**Point defects in crystals that contain indium: maximum shift of a host atom and outward shift of the neighbours**

The table below lists the maximum shift of a host atom and outward shift of the neighbours of 12 point defects in crystals that contain indium. All values were calculated with MACE-MPA-0 using MACE.

```
crystal,crystal structure,defect,max. shift of a host atom (Å),mean outward shift of neighbours (Å)
InTe,rock salt,"In vacancy, cell of 31 atoms",0.12,0.12
Al2In3Sb2As3,R3m,"Al vacancy (next to 3 As and 1 Sb), cell of 29 atoms",0.38,-0.06
GaInSbP,R3m,"Ga-on-In antisite, −0.75% biaxial strain in the (0001) plane, cell of 28 atoms",0.15,-0.13
Al3InO6,R3,"Al-on-In antisite, cell of 40 atoms",0.23,-0.17
AlInO3,R32,"Al-on-In antisite, cell of 40 atoms",0.25,-0.18
In5As2P3,R3m,"In vacancy (site 3 of 5), cell of 29 atoms",0.39,-0.19
AlGa2InSb4,Pmm2,"Al vacancy, cell of 31 atoms",0.28,-0.25
In2PN,R3m,"In vacancy (next to 4 P), cell of 31 atoms",0.44,-0.37
Al3Ga2InP6,Cm,"P vacancy (site 1 of 6), cell of 35 atoms",0.53,-0.37
GaIn2Se4,–,"In vacancy (4-fold site), sheet, cell of 27 atoms",0.60,-0.39
InSb,zinc blende,"In vacancy, cell of 31 atoms",0.40,-0.40
InCuO2,R-3m,"O vacancy, cell of 27 atoms",0.58,-0.58
```

If we compare the outward shift of the neighbours with the maximum shift of a host atom, we see a general tendency for a larger outward shift of the neighbours to come with a smaller maximum shift of a host atom. The tendency is not without exceptions. Compare the Al vacancy in Al2In3Sb2As3 with the Al-on-In antisite in Al3InO6: the outward shift of the neighbours of the Al vacancy in Al2In3Sb2As3, -0.06 Å, is larger than the -0.17 Å of the Al-on-In antisite in Al3InO6, and yet the maximum shift of a host atom of the Al vacancy in Al2In3Sb2As3, 0.38 Å, is larger than that of the Al-on-In antisite in Al3InO6, 0.23 Å. Of all the crystals listed, the In vacancy in InTe has the largest outward shift of the neighbours, at 0.12 Å. The smallest outward shift of the neighbours belongs to the O vacancy in InCuO2, at -0.58 Å.